Below are the minimum direct gap and mean nearest-neighbour distance of 8 crystals of three elements, all calculated in the unnamed code at the r2SCAN+rVV10 level.

| crystal | minimum direct gap (eV) | mean nearest-neighbour distance (Å) |
|---|---|---|
| Pb2SeS (P4/mmm) | 0.4 | 3.021 |
| GaIn6P7 (R3) | 1.2 | 2.479 |
| CdSiAs2 (I-42d) | 1.1 | 2.428 |
| ZnSn3O4 (Amm2) | 2.3 | 2.089 |
| ScGa3C3 (P6_3/mmc) | 1.8 | 2.084 |
| ScAl3C3 (P6_3/mmc) | 1.7 | 2.059 |
| SiGe2C3 (P3m1) | 3.6 | 1.923 |
| ScPO4 (I4_1/amd) | 5.5 | 1.638 |

Broadly, mean nearest-neighbour distance and minimum direct gap run opposite, so a larger mean nearest-neighbour distance usually means a smaller minimum direct gap. Compare ZnSn3O4 and ScAl3C3: the mean nearest-neighbour distance is 2.089 Å against 2.059 Å, so larger for ZnSn3O4, but the minimum direct gap of ZnSn3O4, 2.3 eV, is larger than the 1.7 eV of ScAl3C3. At the extremes of minimum direct gap stand ScPO4 with 5.5 eV and Pb2SeS with 0.4 eV.